## Results for crystals of four elements: elastic constant C33 and shear modulus

Runs with PET-OMat-S in UPET give the elastic constant C33 and shear modulus of 9 crystals of four elements shown below. The atomic mass column needs no calculation. Each value derives from the formula.

| crystal | C33 (GPa) | mean atomic mass (u) | shear modulus (GPa) |
|---|---|---|---|
| In3AgAs2Te2 (P-4m2) | 57 | 107.2 | 18 |
| Ti2AlFeO6 (R-3) | 225 | 27.5 | 50 |
| CoNiPd2Ge2 (P-6m2) | 209 | 79.3 | 56 |
| Mn6GeSnC2 (P4/mmm) | 216 | 54.5 | 66 |
| LaMnRuSi2 (I-4m2) | 149 | 70.2 | 69 |
| CrCuSn2O6 (R3) | 190 | 44.9 | 69 |
| FeCo3Ni3Ru (P-4m2) | 248 | 63.7 | 87 |
| Ba2HfMnO6 (P4/mmm) | 277 | 60.4 | 93 |
| ZrNb2CN2 (P3m1) | 369 | 52.8 | 134 |

Crystals with a higher elastic constant C33 tend to have a higher shear modulus as well. Not every pair follows the rule. The elastic constant C33 of Ti2AlFeO6 is higher than that of LaMnRuSi2, 225 GPa against 149 GPa, yet its shear modulus, 50 GPa, is lower than that of LaMnRuSi2, 69 GPa.